## Calculated band gaps of crystals of two elements

This table contains 10 crystals of two elements. Their band gaps were not taken from experiment but calculated with revTPSS in VASP 6.6.1. Relaxed structures from HSE06 served as input for the calculations reported here. Unlike the other columns, the mean atomic mass is determined by the composition alone and does not come from the calculations.

| crystal | structure | mean atomic mass (u) | band gap (eV) |
|---|---|---|---|
| GeTe2 | P4_12_12 | 109.28 | 0.6 |
| GeN2 | Pa-3 | 33.55 | 2.7 |
| ZrO2 | Pca2_1 | 41.07 | 4.0 |
| ZnTe | R3m | 96.49 | 1.4 |
| SnO2 | Pa-3 | 50.24 | 1.1 |
| ZnSe | R3m | 72.18 | 1.5 |
| SiO2 | P6_222 | 20.03 | 6.0 |
| ZnS | R3m | 48.72 | 2.3 |
| SnO2 | P6_222 | 50.24 | 2.3 |
| Ta2O5 | Cmmm | 63.13 | 2.3 |

For most crystals in the table, a higher mean atomic mass is accompanied by a smaller band gap. One deviation is found for ZnSe and SnO2 (Pa-3). The mean atomic mass is 72.18 u for ZnSe and 50.24 u for SnO2 (Pa-3), while the band gap is 1.5 eV and 1.1 eV, so the band gap of ZnSe is larger despite its higher mean atomic mass. When the table is divided into the 5 crystals that contain oxygen and the rest, mean values of the band gap of 3.1 eV and 1.7 eV are found. The series ZnS 2.3 eV, ZnSe 1.5 eV, ZnTe 1.4 eV differs only in one element, taken from successive periods of the same group. The band gap becomes smaller at every step.